# Minimum direct gaps of crystals that contain mercury

We start from a table of 10 crystals that contain mercury. The columns give the minimum direct gaps, which were obtained from HSE03 calculations run in VASP. Keep in mind that the geometries come from an earlier relaxation with PBEsol. Note the difference in kind here: the mean atomic mass comes from the formula alone, not from the calculations.

```
crystal,structure,minimum direct gap (eV),mean atomic mass (u)
Cd2HgTe2Se,I-4m2,0.6,127
ZnHgSe2,P3m1,0.6,106
Cd2HgSeS2,P3m1,0.8,95
CdHg2S3,I-4m2,0.8,102
Zn2HgSeS2,P3m1,0.9,79
CdHgS2,P3m1,0.9,94
Zn2HgTe2Se,I-4m2,0.9,111
CdHgS2,R3m,1.0,94
HgPbSeS,P3m1,1.1,130
MgZnHgTe3,Imm2,1.4,112
```

A useful pair to look at is Zn2HgTe2Se and MgZnHgTe3. With a mean atomic mass of 111 u and 112 u they are close, yet the minimum direct gap is 0.9 eV for Zn2HgTe2Se and 1.4 eV for MgZnHgTe3. The mean atomic mass and the minimum direct gap do not seem to follow each other here in any clear way. Among the crystals, 6 contain selenium. Their minimum direct gap averages 0.8 eV, and that of the other crystals averages 1.0 eV.